## Computed lattice parameter a, density and formation energy of crystals with the spinel structure

Computed values of the lattice parameter a, density and formation energy are given for 13 crystals with the spinel structure. We used PET-OMat-S within UPET 0.3.1.

| crystal | a (Å) | density (g/cm³) | formation energy (eV/atom) |
|---|---|---|---|
| ZnCr2S4 | 10.04 | 3.91 | -0.7753 |
| Ni2AgTe4 | 11.13 | 7.08 | -0.1579 |
| Cr2NiS4 | 9.71 | 4.22 | -0.6351 |
| MgSc2S4 | 10.70 | 2.63 | -1.7908 |
| Mn2ZnTe4 | 11.51 | 5.97 | -0.2525 |
| Sc2CdSe4 | 11.36 | 4.70 | -1.3886 |
| Fe2NiS4 | 9.41 | 4.77 | -0.4351 |
| Cr2CuS4 | 9.83 | 4.14 | -0.6410 |
| ZnCo2Te4 | 10.99 | 6.95 | -0.2120 |
| Sc2ZnSe4 | 11.08 | 4.60 | -1.4012 |
| Cr2AgTe4 | 11.50 | 6.30 | -0.2097 |
| CuRh2S4 | 9.86 | 5.51 | -0.4608 |
| Sc2FeSe4 | 11.03 | 4.57 | -1.1932 |

In most cases, the crystals with a higher formation energy also have a higher density. ZnCr2S4 and Sc2ZnSe4 form an exception. ZnCr2S4 leads in formation energy, with -0.7753 eV/atom against -1.4012 eV/atom. Its density is lower nonetheless, with 3.91 g/cm³ against 4.60 g/cm³.

The trend likewise fails for Cr2NiS4 and Sc2CdSe4. With -0.6351 eV/atom against -1.3886 eV/atom, Cr2NiS4 has the higher formation energy. The density of Cr2NiS4 (4.22 g/cm³) is still lower than that of Sc2CdSe4 (4.70 g/cm³). Ni2AgTe4 has the highest formation energy in the table, at -0.1579 eV/atom. MgSc2S4 has the lowest, at -1.7908 eV/atom.